# Values of net spin moment per atom, mean nearest-neighbour distance and surface energy in a set of films that contain chromium

For 8 films that contain chromium, the net spin moment per atom, mean nearest-neighbour distance and surface energy were calculated with PBE using GPAW, and the results are collected below.

```json
[
  {"crystal": "Ti2CrN3(10-10)", "crystal structure": "P-3m1", "film": "5.2 Å", "net moment per atom (μB)": 0.135, "mean nearest-neighbour distance (Å)": 1.9109, "surface energy (J/m²)": 2.4},
  {"crystal": "CrFeBP(100)", "crystal structure": "Pmn2_1", "film": "6.8 Å", "net moment per atom (μB)": 0.506, "mean nearest-neighbour distance (Å)": 2.1228, "surface energy (J/m²)": 1.7},
  {"crystal": "CrS2(110)", "crystal structure": "I-42d", "film": "7.2 Å", "net moment per atom (μB)": 0.667, "mean nearest-neighbour distance (Å)": 2.2074, "surface energy (J/m²)": 0.0},
  {"crystal": "CrCuAsBr(11-20)", "crystal structure": "R3m", "film": "7.4 Å", "net moment per atom (μB)": 0.750, "mean nearest-neighbour distance (Å)": 2.4028, "surface energy (J/m²)": 0.1},
  {"crystal": "CrFeTe2(010)", "crystal structure": "Imm2", "film": "5.7 Å", "net moment per atom (μB)": 1.737, "mean nearest-neighbour distance (Å)": 2.6053, "surface energy (J/m²)": 0.7},
  {"crystal": "CrGeTe2(001)", "crystal structure": "Pnnm", "film": "4.1 Å", "net moment per atom (μB)": 1.000, "mean nearest-neighbour distance (Å)": 2.7456, "surface energy (J/m²)": 0.2},
  {"crystal": "CrTe(11-20)", "crystal structure": "NiAs type", "film": "6.2 Å", "net moment per atom (μB)": 1.991, "mean nearest-neighbour distance (Å)": 2.7477, "surface energy (J/m²)": 0.5},
  {"crystal": "CrAu4(110)", "crystal structure": "I4/m", "film": "13.8 Å", "net moment per atom (μB)": 0.808, "mean nearest-neighbour distance (Å)": 2.8382, "surface energy (J/m²)": 1.0}
]
```

The largest net spin moment per atom in the table belongs to CrTe(11-20) (1.991 μB), the smallest net spin moment per atom to Ti2CrN3(10-10) (0.135 μB). Crystals with a larger mean nearest-neighbour distance tend to have a larger net spin moment per atom as well. Exceptions exist. One is CrAu4(110), whose mean nearest-neighbour distance of 2.8382 Å is larger than the 2.6053 Å of CrFeTe2(010), while its net spin moment per atom of 0.808 μB is smaller than the 1.737 μB of CrFeTe2(010). CrGeTe2(001) and CrTe(11-20) have nearly the same mean nearest-neighbour distance, 2.7456 Å and 2.7477 Å, but their net spin moment per atom differs clearly, 1.000 μB against 1.991 μB.